Table of density of states near the Fermi level and mean nearest-neighbour distance for crystals of space group P-4m2

I ran PBEsol calculations in CP2K for 13 crystals of space group P-4m2. The table gives their density of states near the Fermi level and mean nearest-neighbour distance.

| crystal | DOS within 0.2 eV of the Fermi level (states/eV per atom) | mean nearest-neighbour distance (Å) |
|---|---|---|
| La2CuAgSb4 | 0.318 | 2.993 |
| GeSnPb2 | 0.208 | 2.845 |
| HfAlTlAs2 | 0.670 | 2.737 |
| Ge2SnPb | 0.127 | 2.723 |
| MnAl2RePb2 | 0.369 | 2.702 |
| MnAl2ReSn2 | 0.333 | 2.665 |
| La2MnCoSi2 | 0.920 | 2.555 |
| TiSnS4 | 0.107 | 2.468 |
| In2AsN | 0.178 | 2.340 |
| Co2PdPtSi2 | 0.496 | 2.328 |
| Si3C | 0.128 | 2.060 |
| NbVO4 | 0.297 | 1.970 |
| B2SbN | 0.353 | 1.874 |

- There is no clear link between mean nearest-neighbour distance and density of states near the Fermi level among these crystals.
- La2MnCoSi2 has the highest density of states near the Fermi level in the table, at 0.920 states/eV per atom. TiSnS4 has the lowest, at 0.107 states/eV per atom.
- HfAlTlAs2 has a mean nearest-neighbour distance of 2.737 Å and Ge2SnPb one of 2.723 Å, nearly the same. The density of states near the Fermi level is 0.670 states/eV per atom for HfAlTlAs2 but 0.127 states/eV per atom for Ge2SnPb.
- The mean density of states near the Fermi level is 0.541 states/eV per atom for the 3 crystals that contain manganese. It is 0.288 states/eV per atom for all others.